All 18 films with (010) faces in the table were run with SevenNet-l3i5 in SevenNet 0.13.0, and the columns give mean nearest-neighbour distance and surface energy.

\begin{tabular}{lrrrr}
\hline
crystal & crystal structure & film & mean nearest-neighbour distance (Å) & surface energy (J/m²) \\
\hline
AlGaInP3(010) & Imm2 & 6.0 Å & 2.40 & 0.8 \\
Ca4TeCI2(010) & C2/m & 6.2 Å & 2.63 & 0.1 \\
Ta2O5(010) & Cmmm & 12.9 Å & 1.94 & 0.7 \\
Ga3InAs2P2(010) & Cm & 4.0 Å & 2.38 & 0.5 \\
Si2CSO(010) & Cc & 12.3 Å & 1.78 & 1.1 \\
NbNO(010) & P2\_1/c & 10.0 Å & 1.97 & 2.1 \\
InSn(010) & C2/m & 9.9 Å & 3.16 & 0.2 \\
TaWSi4(010) & Cmmm & 8.0 Å & 2.68 & 1.5 \\
W2Si3Ge(010) & Amm2 & 9.1 Å & 2.54 & 1.6 \\
Ag2O3(010) & Fdd2 & 12.9 Å & 2.02 & 0.8 \\
NbAlO4(010) & P2\_12\_12 & 4.9 Å & 1.85 & 0.8 \\
Co4SiGe(010) & P2\_1/m & 7.4 Å & 2.33 & 1.9 \\
RhRu3(010) & Pmmn & 4.3 Å & 2.58 & 2.1 \\
Ge2TeS(010) & Cm & 6.1 Å & 2.50 & 0.3 \\
Al3Ga2(010) & C2/m & 8.8 Å & 2.76 & 0.5 \\
Zr2HfCN2(010) & Imm2 & 9.1 Å & 2.23 & 1.4 \\
WMo2(010) & C2/m & 6.6 Å & 2.67 & 2.6 \\
Al3Ir(010) & C2/m & 5.8 Å & 2.53 & 1.4 \\
\hline
\end{tabular}

The largest mean nearest-neighbour distance in the table belongs to InSn(010) at 3.16 Å, and the smallest to Si2CSO(010) at 1.78 Å. Surface energy and mean nearest-neighbour distance show no clear relation here.